### Results for crystals of space group P4mm: c-axis product of resistivity and mean free path, lattice parameter a, elastic constant C12 and elastic constant C11

For 9 crystals of space group P4mm we calculated c-axis product of resistivity and mean free path, lattice parameter a, elastic constant C12 and elastic constant C11 with PBEsol, using the unnamed code, and collected the results in the table.

| crystal | c-axis product of resistivity and mean free path (×10⁻¹⁶ Ω m²) | a (Å) | C12 (GPa) | C11 (GPa) |
|---|---|---|---|---|
| Ti2AlCu | 20.416 | 2.85 | 68 | 191.7 |
| PtRhRu2 | 6.672 | 2.68 | 120 | 618.6 |
| TiCuAgW | 18.133 | 2.70 | 127 | 263.7 |
| TiWSi2Ge2 | 20.076 | 3.24 | 141 | 274.4 |
| Al3NiPtIr | 15.190 | 2.93 | 151 | 287.5 |
| HfTaNbRu3 | 8.500 | 3.11 | 158 | 370.6 |
| TiIrRuW | 20.891 | 3.03 | 188 | 337.1 |
| TiAlCoPt | 32.685 | 3.10 | 211 | 209.8 |
| CuRuMo2 | 10.301 | 3.16 | 263 | 316.6 |

For the c-axis product of resistivity and mean free path, the two ends of the table are PtRhRu2 at 6.672 ×10⁻¹⁶ Ω m² and TiAlCoPt at 32.685 ×10⁻¹⁶ Ω m². Crystals with a larger c-axis product of resistivity and mean free path mostly have a lower elastic constant C11. Compare TiIrRuW with TiCuAgW. With 20.891 ×10⁻¹⁶ Ω m², TiIrRuW has a larger c-axis product of resistivity and mean free path than TiCuAgW (18.133 ×10⁻¹⁶ Ω m²), and still its elastic constant C11 of 337.1 GPa is higher than that of TiCuAgW, which is 263.7 GPa.